## Crystals of space group Fm-3m, with computed band gap and volume per atom

Listed below are the band gap and volume per atom of 14 crystals of space group Fm-3m. None of the values is taken from experiment: each was calculated with PBE, with CP2K 2026.2 used for the runs.

```
crystal     band gap (eV)  volume per atom (Å³)
RbK2SbCl6           3.249                 38.51
YPb2BiO6            1.841                 16.02
CaLaNi2S6           0.000                 18.92
Sr2NiWO6            1.435                 12.58
V3Al                0.000                 13.92
Cs2ScInF6           4.197                 21.38
Sr2ZrHfO6           3.459                 14.37
AlPb2BiO6           0.000                 13.45
Sr2AlSbO6           1.523                 12.30
Cs2TeI6             1.223                 49.43
CsTlBr3             0.374                 42.03
SbF3                3.239                 11.73
Cs2InAuBr6          0.000                 35.15
Sr2ZnMoO6           2.154                 13.01
```

If the crystals are sorted by band gap, the values of volume per atom show no recognisable trend.